# Calculated minimum direct gap and ionisation energy of films with (11-20) faces

The table below gives the minimum direct gap and ionisation energy of 16 films with (11-20) faces, which I calculated with PBE in SIESTA. I took the structures from an earlier relaxation at the LDA level.

```
crystal            crystal structure             film  minimum direct gap (eV)  ionisation energy (eV)
ScAlN2(11-20)                  P-6m2            7.0 Å                     1.26                   3.155
Li3Sb(11-20)                P6_3/mmc            9.1 Å                     0.68                   3.767
Ge2SnTe2Se(11-20)               P3m1            4.1 Å                     0.83                   4.446
GaAlSb2(11-20)                   R3m            8.6 Å                     1.11                   4.545
GeSn(11-20)                     R-3m  6.4 Å, H-capped                     1.25                   4.587
MgSnN2(11-20)                    R3m           10.1 Å                     0.23                   4.649
AlInSbAs(11-20)                 P3m1            8.5 Å                     1.44                   4.786
Ga3As2N(11-20)                  P3m1            5.6 Å                     0.73                   4.878
Ga2AsP(11-20)                    R3m            7.8 Å                     1.60                   5.006
Al3BAs4(11-20)                   R3m            7.7 Å                     1.05                   5.015
InAs(11-20)                 wurtzite            8.5 Å                     1.35                   5.038
ZnHgTeSe(11-20)                  R3m            8.5 Å                     1.50                   5.106
AlGa4As3P2(11-20)                R3m            3.9 Å                     2.01                   5.315
MgCdTe2(11-20)                  P3m1            4.5 Å                     2.99                   5.747
ZnCdSe2(11-20)                  P3m1            6.1 Å                     2.32                   5.870
GaAgO2(11-20)                   P3m1            4.6 Å                     1.29                   5.957
```

I see a general tendency for minimum direct gap and ionisation energy to increase together. ScAlN2(11-20) and MgSnN2(11-20) go against this: ScAlN2(11-20) has the larger minimum direct gap of the two (1.26 eV against 0.23 eV), yet its ionisation energy is lower (3.155 eV against 4.649 eV). I see the same kind of exception when comparing Ga2AsP(11-20) with GaAgO2(11-20). The minimum direct gap of Ga2AsP(11-20) is larger, 1.60 eV against 1.29 eV, yet the ionisation energy of Ga2AsP(11-20) is lower, 5.006 eV against 5.957 eV for GaAgO2(11-20). The 3 crystals that contain nitrogen have a mean ionisation energy of 4.227 eV, against 5.014 eV for the others.